The following table gives calculated values for 16 crystals that contain titanium: the transverse speed of sound, elastic constant C13, longitudinal speed of sound and Young's modulus, obtained with MACE-MPA-0 in MACE.

```
crystal,structure,transverse speed of sound (km/s),C13 (GPa),longitudinal speed of sound (km/s),Young's modulus (GPa)
TiMnCu2S4,I-42m,2.16,60.9,4.93,48.9
TiMnAsP,P3m1,3.12,60.9,4.91,126.2
Ti3CuAgP6TeO24,R3,3.06,63.5,6.09,85.7
HfTiCN,P3m1,3.75,100.0,6.58,332.7
TiAlAg2,P4/mmm,2.08,102.7,4.51,84.8
HfTiCN,P-6m2,3.81,118.9,6.69,344.4
TiWSiC,R3m,2.95,119.4,5.74,201.9
Ti3Ni3Si2Ge,P-62m,3.42,131.8,6.32,185.0
TiSi5N8,R-3m,7.34,134.8,12.06,518.4
Zr2TiSiO8,I-4m2,4.01,137.6,8.08,190.6
TiTaNbNi9,P4mm,2.75,151.5,5.48,193.4
TiIr2W,P4/mmm,2.40,171.1,4.73,262.1
TiVO4,P-42_1m,4.51,177.5,8.53,224.8
TiVN2,P-3m1,4.98,216.8,9.27,364.3
Ti2Nb2VN5,R3m,4.34,218.6,8.08,330.1
TiVMo2N4,P3m1,4.86,240.1,9.01,453.7
```

Of the crystals in the table, TiSi5N8 has the highest Young's modulus (518.4 GPa) and TiMnCu2S4 has the lowest Young's modulus (48.9 GPa). There is a general trend in the table. When the transverse speed of sound is higher, the Young's modulus is in most cases higher as well. An exception can be seen in Ti3Ni3Si2Ge and TiIr2W. With a transverse speed of sound of 3.42 km/s against 2.40 km/s, Ti3Ni3Si2Ge has the higher transverse speed of sound, and still its Young's modulus is lower: 185.0 GPa against 262.1 GPa for TiIr2W. TiMnAsP and TiTaNbNi9 also go against the tendency. The transverse speed of sound of TiMnAsP is higher, 3.12 km/s compared with 2.75 km/s, but its Young's modulus is lower, with 126.2 GPa against 193.4 GPa for TiTaNbNi9. Averaged over the 6 crystals that contain nitrogen, the Young's modulus comes to 390.6 GPa, compared with 160.3 GPa for the rest.